The table lists formation energy, basal-plane Drude plasma energy and volume per atom for 13 crystals that contain arsenic. All values are calculated with r2SCAN in the unnamed code.

| crystal | structure | formation energy (eV/atom) | basal-plane Drude plasma energy (eV) | volume per atom (Å³) |
|---|---|---|---|---|
| AlWAsC | P3m1 | 0.27 | 4.72 | 16.006 |
| WSiAs | P4/nmm | -0.05 | 4.70 | 15.432 |
| MoSiAs | P4/nmm | -0.25 | 4.34 | 15.366 |
| HfTiAsC | P3m1 | -0.84 | 4.05 | 14.734 |
| ZrHfAsC | P3m1 | -0.96 | 3.85 | 16.198 |
| TaWMoAs3 | R3 | -0.25 | 3.77 | 16.554 |
| Ga2SbAsN2 | P3m1 | 0.21 | 3.67 | 17.223 |
| ZrAs | NiAs type | -1.28 | 3.27 | 20.954 |
| TaSiAs | P4/nmm | -0.55 | 2.55 | 16.087 |
| TaAs | P-62m | -0.02 | 2.52 | 19.893 |
| Ga2InAsN2 | P3m1 | -0.14 | 2.43 | 16.308 |
| ZrAs | R3m | -1.30 | 1.85 | 20.480 |
| Ta2AsP | P-6m2 | -0.83 | 1.73 | 16.549 |

Crystals with a higher basal-plane Drude plasma energy mostly have a smaller volume per atom. An exception is ZrAs (NiAs type): its basal-plane Drude plasma energy is higher than that of Ta2AsP (3.27 eV against 1.73 eV), yet its volume per atom is larger (20.954 Å³ against 16.549 Å³). Mean basal-plane Drude plasma energy: 4.40 eV for the 3 crystals that contain tungsten, 3.03 eV for the rest.